Electron affinity, ionisation energy and band gap of films that contain oxygen

The table holds electron affinity, ionisation energy and band gap for 20 films that contain oxygen. The values come from rev-vdW-DF2 calculations run in VASP 6.6.1. Relaxation of the structures was done first, with PBEsol.

| crystal | crystal structure | film | electron affinity (eV) | ionisation energy (eV) | band gap (eV) |
|---|---|---|---|---|---|
| Sr2PdO3(001) | – | 13 Å, Sr at the surface | 2.80 | 3.127 | 0.328 |
| SrCaPdO3(001) | – | 13 Å, Ca at the surface | 3.40 | 3.892 | 0.491 |
| CsCuO(100) | Cmcm | 11.8 Å | 1.91 | 2.457 | 0.545 |
| MgZnO2(10-10) | R-3m | 5.2 Å | 3.63 | 4.235 | 0.601 |
| Zn3CdO4(100) | – | 11 Å, Cd at the surface | 5.12 | 5.801 | 0.685 |
| MgPbO3(11-20) | R3c | 10.8 Å | 6.32 | 7.174 | 0.854 |
| NbCuO3(11-20) | R-3c | 10.3 Å | 4.92 | 5.845 | 0.921 |
| ZnO(100) | – | 11 Å, Zn at the surface | 4.87 | 5.886 | 1.012 |
| LuGaO3(001) | C2/m | 17.9 Å | 4.93 | 6.580 | 1.653 |
| Ba2LaSbO6(010) | C2/m | 12.1 Å | 3.34 | 5.110 | 1.769 |
| AlInO3(11-20) | R3c | 10.3 Å | 5.01 | 6.857 | 1.847 |
| TiO2(100) | P2_1/c | 14.1 Å | 5.58 | 7.824 | 2.240 |
| HfO2(100) | P4_2/nmc | 5.3 Å | 2.51 | 4.863 | 2.351 |
| Sr2TiSnO6(100) | I4/m | 11.2 Å | 3.89 | 6.505 | 2.619 |
| Ga2O3(0001) | R-3c | 9.0 Å | 4.32 | 7.202 | 2.884 |
| HfTiO4(010) | P2_12_12 | 5.1 Å | 4.07 | 6.981 | 2.910 |
| WPbO4(001) | I4_1/a | 11.9 Å | 4.29 | 7.305 | 3.019 |
| Al2O3(0001) | R-3c | 4.3 Å | 2.60 | 5.795 | 3.196 |
| LiSiNO(100) | Pca2_1 | 5.2 Å | 2.66 | 6.053 | 3.389 |
| ZrO2(100) | Pca2_1 | 13.1 Å | 3.93 | 7.489 | 3.555 |

Electron affinity ranges from 1.91 eV for CsCuO(100) to 6.32 eV for MgPbO3(11-20). The tendency is clear but not strict: a higher ionisation energy usually means a larger electron affinity. ZrO2(100) goes against this: its ionisation energy is higher than that of Zn3CdO4(100) (7.489 eV against 5.801 eV), yet its electron affinity is smaller (3.93 eV against 5.12 eV). Compare Zn3CdO4(100) and Al2O3(0001): ionisation energy 5.801 eV and 5.795 eV, electron affinity 5.12 eV and 2.60 eV. Similar in one, clearly apart in the other.